The mean nearest-neighbour distance and work function of 13 films with (10-10) faces fill the table below. None of these numbers is measured. Quantum ESPRESSO computes them all with PBEsol.

| crystal | crystal structure | film | mean nearest-neighbour distance (Å) | work function (eV) |
|---|---|---|---|---|
| GaAgO2(10-10) | R-3m | 3.5 Å | 1.9547 | 5.864 |
| Sn3N4(10-10) | P6_3/m | 7.6 Å | 2.0146 | 5.935 |
| ScInN2(10-10) | R-3m | 4.7 Å | 2.0928 | 3.666 |
| ZrHfC2(10-10) | R-3m | 4.7 Å | 2.1488 | 3.901 |
| Pd2Si(10-10) | P-62m | 22.4 Å | 2.4343 | 4.829 |
| Al6Co2NiRu3(10-10) | P-3m1 | 7.1 Å | 2.4577 | 4.602 |
| InNi(10-10) | P6/mmm | 12.0 Å | 2.5561 | 4.224 |
| Ru(10-10) | hcp | 4.7 Å | 2.5650 | 4.967 |
| RhPb(10-10) | P6/mmm | 16.4 Å | 2.7328 | 4.161 |
| CrTe(10-10) | – | 10 Å, Te at the surface | 2.7717 | 4.559 |
| La(10-10) | hcp | 6.3 Å | 3.5341 | 3.074 |
| SrCa(10-10) | – | 7 Å, Ca at the surface | 3.8219 | 2.630 |
| Sr(10-10) | – | 7 Å, Sr at the surface | 4.0616 | 2.581 |

Where the mean nearest-neighbour distance is larger, the work function tends to be smaller. The trend does not hold for Ru(10-10) and ScInN2(10-10). The mean nearest-neighbour distance of Ru(10-10) (2.5650 Å) exceeds that of ScInN2(10-10) (2.0928 Å), while the work function of Ru(10-10) (4.967 eV) is larger than the 3.666 eV of ScInN2(10-10). No crystal here has a mean nearest-neighbour distance above that of Sr(10-10), 4.0616 Å, and none falls below that of GaAgO2(10-10), 1.9547 Å.